## Calculated heat capacity at 300 K, minimum optical phonon frequency and linear thermal expansion coefficient at 300 K of crystals that contain carbon

This table covers 9 crystals that contain carbon. Its columns give the heat capacity at 300 K, minimum optical phonon frequency and linear thermal expansion coefficient at 300 K, computed with PET-OMAD-S using UPET 0.3.1.

| crystal | structure | isobaric heat capacity at 300 K (J/(K·mol of atoms)) | min. optical phonon at Γ (cm⁻¹) | linear thermal expansion at 300 K (×10⁻⁶/K) |
|---|---|---|---|---|
| Be2C | antifluorite | 12.93 | 654 | 7.1 |
| TiSi2C3 | I-4m2 | 15.54 | 205 | 2.4 |
| MoC | WC type | 17.86 | 580 | 4.5 |
| ZrTi2C3 | I4/mmm | 18.29 | 192 | 6.4 |
| ZrTaCN | P4/mmm | 19.18 | 167 | 5.7 |
| ZrHf2C3 | Immm | 19.30 | 134 | 5.8 |
| HfTaC2 | P-3m1 | 19.79 | 86 | 5.8 |
| LaC2 | I4/mmm | 21.05 | 173 | 16.8 |
| Y3InC | Pm-3m | 23.10 | 103 | 6.7 |

Be2C has the highest minimum optical phonon frequency here, 654 cm⁻¹. HfTaC2 has the lowest, 86 cm⁻¹. Put the heat capacity at 300 K next to the minimum optical phonon frequency. Where the heat capacity at 300 K is higher, the minimum optical phonon frequency is mostly lower. Compare LaC2 with ZrHf2C3. The heat capacity at 300 K is 21.05 J/(K·mol of atoms) for LaC2 and 19.30 J/(K·mol of atoms) for ZrHf2C3. The minimum optical phonon frequency is 173 cm⁻¹ for LaC2 and 134 cm⁻¹ for ZrHf2C3. So here the trend breaks, since the minimum optical phonon frequency of LaC2 is higher.